The table covers 12 crystals of space group P-43m. Each row gives formation energy and maximum atomic spin moment as calculated with PBEsol, using VASP.

```json
[
  {"crystal": "Ti4H7F", "formation energy (eV/atom)": -0.767, "max. spin moment of an atom (μB)": 0.4},
  {"crystal": "Fe4N", "formation energy (eV/atom)": 0.205, "max. spin moment of an atom (μB)": 1.8},
  {"crystal": "Pr3BePS4", "formation energy (eV/atom)": -1.507, "max. spin moment of an atom (μB)": 1.9},
  {"crystal": "MnAgF4", "formation energy (eV/atom)": -1.637, "max. spin moment of an atom (μB)": 3.7},
  {"crystal": "Pr3BePSe4", "formation energy (eV/atom)": -1.283, "max. spin moment of an atom (μB)": 1.9},
  {"crystal": "Ti4HF7", "formation energy (eV/atom)": -2.362, "max. spin moment of an atom (μB)": 1.6},
  {"crystal": "InCoF4", "formation energy (eV/atom)": -1.678, "max. spin moment of an atom (μB)": 2.5},
  {"crystal": "MnInNiAu", "formation energy (eV/atom)": -0.014, "max. spin moment of an atom (μB)": 3.6},
  {"crystal": "Mn8Co4Si3Ge", "formation energy (eV/atom)": -0.368, "max. spin moment of an atom (μB)": 2.6},
  {"crystal": "Eu4Cl5F3", "formation energy (eV/atom)": -2.794, "max. spin moment of an atom (μB)": 6.7},
  {"crystal": "Pr3BePTe4", "formation energy (eV/atom)": -0.817, "max. spin moment of an atom (μB)": 2.0},
  {"crystal": "Cs4MoS4", "formation energy (eV/atom)": -0.900, "max. spin moment of an atom (μB)": 1.3}
]
```

Here the formation energy and the maximum atomic spin moment seem unrelated, at least in any way the table makes clear.